The table below lists the minimum direct gaps of 11 crystals that contain tin, as calculated with LDA in SIESTA 5.4.2. Prior to these calculations, each crystal structure was relaxed with rev-vdW-DF2. No calculation is needed for the mean atomic mass, which is determined by the formula of each crystal.

```
crystal            minimum direct gap (eV)  mean atomic mass (u)
MgSnO2 (P4/nmm)                      2.144                  43.8
SnF2 (P2_12_12_1)                    3.682                  52.2
ZnSnO2 (R-3m)                        0.753                  54.0
ZnGeSn2O4 (Cm)                       1.708                  54.9
GeSnS2 (Pmn2_1)                      1.073                  63.9
CdSnO2 (P2_1/m)                      1.086                  65.8
CdSn3O4 (Cm)                         0.907                  66.6
Sn3PbO4 (Cm)                         1.429                  78.4
Sn2Se3S (P3m1)                       0.715                  84.4
HfSn2Se6 (P-3m1)                     0.796                  98.9
GeSnSb4Te8 (P2/m)                    0.147                 121.4
```

- On the whole, a higher mean atomic mass is accompanied by a smaller minimum direct gap, though some exceptions occur.
- An exception to this is found in Sn3PbO4 and ZnSnO2. The mean atomic mass of Sn3PbO4 is higher (78.4 u against 54.0 u), yet its minimum direct gap is larger, at 1.429 eV compared with 0.753 eV.
- The largest minimum direct gap in the table is found for SnF2, at 3.682 eV, and the smallest minimum direct gap for GeSnSb4Te8, at 0.147 eV.